### Survey of crystals of space group Pm that contain sulfur: density and lattice parameter b

This table gives calculated density and lattice parameter b for 11 crystals of space group Pm that contain sulfur. The method is PBE+D3(BJ), and the program is VASP 6.6.1.

```
crystal,density (g/cm³),b (Å)
ReWSe2S2,8.814,3.153
Mo4SeS7,5.410,3.164
NbMoS4,4.983,3.232
VGaSe2S2,4.875,3.299
YTaSe3S3,5.893,3.583
HfSnTeS3,5.768,3.615
HfPt3Se5S3,8.455,3.671
Pt2TeSeS2,9.453,3.701
Hf2Sn2Te5S3,6.488,3.797
Sb4Te2SeS3,5.650,3.994
Sn4Te3SeS4,5.412,4.015
```

In this table, the density and the lattice parameter b show no clear relation. For the lattice parameter b, the mean is 3.824 Å over the 5 crystals that contain tellurium and 3.350 Å over all others. The largest lattice parameter b belongs to Sn4Te3SeS4 (4.015 Å), the smallest lattice parameter b to ReWSe2S2 (3.153 Å).